# Interlayer binding energy and band gap, calculated for sheets that contain tellurium

The table gives interlayer binding energy and band gap for 7 sheets that contain tellurium, calculated with LDA in SIESTA.

\begin{tabular}{lrrr}
\hline
crystal & form & binding energy of the two layers (J/m²) & band gap (eV) \\
\hline
Ga2TeSe & parallel, Te over Se & 0.09 & 0.87 \\
InTe & turned 180°, Te over a hollow & 0.23 & 0.90 \\
Bi2TeSe2 & turned 180°, Se over Bi & 0.29 & 0.68 \\
SnBiSbTe4 & turned 180°, Te over Bi & 0.32 & 0.47 \\
PtTe & parallel, Te over Te & 0.38 & 0.00 \\
Cr2TeSe2 & parallel, Te over a deeper Se & 0.39 & 0.00 \\
CoTe2 & turned 180°, Te over Te & 0.49 & 0.00 \\
\hline
\end{tabular}

Band gap and interlayer binding energy tend to move in opposite directions in this table. An exception is InTe. Its band gap, 0.90 eV, is larger than that of Ga2TeSe, 0.87 eV, but its interlayer binding energy, 0.23 J/m², is higher than the 0.09 J/m² of Ga2TeSe.